**Values of band gaps for a set of crystals of space group P3m1**

For 10 crystals of space group P3m1, I calculated the band gaps with HSEsol in VASP 6.6.1, and the results are in the table below. For the geometries, I used structures relaxed with PBE. The mean atomic mass in the table is not a calculated result. It follows directly from the formula.

| crystal | mean atomic mass (u) | band gap (eV) |
|---|---|---|
| YScO3 | 36.4 | 5.22 |
| AlGa2N3 | 34.7 | 3.39 |
| AlGa2P3 | 43.2 | 2.25 |
| CuAgCl2 | 60.6 | 1.94 |
| Al2InAsP2 | 50.9 | 1.36 |
| AlGa2As3 | 65.2 | 1.29 |
| Si5Ge | 35.5 | 1.08 |
| LiCrAsBr | 53.4 | 1.06 |
| Cd4Te3Se | 113.9 | 1.00 |
| Cd2AsCl | 83.8 | 0.00 |

Looking at band gap, YScO3 comes out highest at 5.22 eV and Cd2AsCl lowest at 0.00 eV. Where the mean atomic mass is higher, the band gap tends to be smaller. Against this, CuAgCl2 has a higher mean atomic mass than Si5Ge (60.6 u against 35.5 u), while its band gap is larger: 1.94 eV against 1.08 eV. On average, the band gap is 0.93 eV for the 4 crystals that contain arsenic and 2.48 eV for the others. The series AlGa2N3 3.39 eV, AlGa2P3 2.25 eV, AlGa2As3 1.29 eV replaces one element by the next one down its group, and each step lowers the band gap.